Table of elastic constant C44, mean nearest-neighbour distance and elastic constant C13 for crystals of space group I4/mmm that contain cadmium

Using UPET with PET-OMAD-S, I obtained elastic constant C44, mean nearest-neighbour distance and elastic constant C13 for 11 crystals of space group I4/mmm that contain cadmium. These are listed in the table.

| crystal | C44 (GPa) | mean nearest-neighbour distance (Å) | C13 (GPa) |
|---|---|---|---|
| Ti2Cd | 64.36 | 2.804 | 60.58 |
| Hf2Cd | 59.94 | 3.045 | 61.51 |
| ZrCd3 | 47.33 | 3.004 | 74.54 |
| SrCd2Si2 | 32.34 | 2.699 | 48.62 |
| Cd4CCl4 | 29.31 | 2.547 | 54.29 |
| LaCd4 | 27.18 | 2.918 | 49.03 |
| Cd2SnS3 | 23.37 | 2.690 | 42.46 |
| Cd2SnSe3 | 19.48 | 2.813 | 35.29 |
| Cd5Te4Se | 15.65 | 2.900 | 28.47 |
| SrCd2Ge2 | 15.07 | 2.804 | 41.68 |
| Ca2CdH6 | 2.31 | 2.069 | 33.67 |

The largest value of elastic constant C13 in this set, 74.54 GPa, is that of ZrCd3. The smallest, 28.47 GPa, is that of Cd5Te4Se. Sorting by elastic constant C44 shows a tendency: the crystals with a higher elastic constant C44 mostly have a higher elastic constant C13. An exception is Ti2Cd: its elastic constant C44 (64.36 GPa) is higher than that of ZrCd3 (47.33 GPa), yet its elastic constant C13 (60.58 GPa) is lower than that of ZrCd3 (74.54 GPa).